The outward shift of the neighbours and maximum shift of a host atom of point defects in crystals that contain platinum

For 10 point defects in crystals that contain platinum, the following table gives the outward shift of the neighbours and maximum shift of a host atom. All values were calculated with EAM, using LAMMPS 22 Jul 2025.

```
crystal,crystal structure,defect,mean outward shift of neighbours (Å),max. shift of a host atom (Å)
PdPt2,CdI2 type,"Pd-on-Pt antisite, cell of 27 atoms",0.005,0.008
FeNi3Pt4,P-4m2,"Fe-on-Ni antisite (next to 4 Ni and 8 Pt), cell of 32 atoms",0.001,0.009
Fe2Ni3Pt3,P-4m2,"Ni-on-Fe antisite (next to 4 Ni and 8 Pt), −2% biaxial strain in the (001) plane, cell of 32 atoms",-0.001,0.005
Cu3AgPt,R3m,"Pt-on-Ag antisite, cell of 35 atoms",-0.024,0.063
FeNi4Pd2Pt,Pmm2,"Ni vacancy (site 2 of 4), −0.5% biaxial strain in the (010) plane, cell of 31 atoms",-0.026,0.085
FeNiPt2,P4/mmm,"Fe-on-Pt antisite, cell of 32 atoms",-0.037,0.053
AgPt3,Cmmm,"Pt vacancy (site 1 of 2), +0.5% biaxial strain in the (110) plane, cell of 31 atoms",-0.043,0.122
Fe3CoNiPt,P3m1,"Ni vacancy, cell of 35 atoms",-0.061,0.196
Fe2PdPt,I4/mmm,"Pd vacancy, cell of 31 atoms",-0.064,0.071
CuPt,R-3m,"Pt vacancy, cell of 31 atoms",-0.068,0.074
```

There is a tendency for outward shift of the neighbours and maximum shift of a host atom to run in opposite directions: a larger outward shift of the neighbours generally comes with a smaller maximum shift of a host atom. Not every pair fits, however. For the Ni vacancy in FeNi4Pd2Pt and the Pd vacancy in Fe2PdPt the outward shift of the neighbours is -0.026 Å and -0.064 Å, and the maximum shift of a host atom is 0.085 Å and 0.071 Å, so the larger outward shift of the neighbours here goes with the larger maximum shift of a host atom.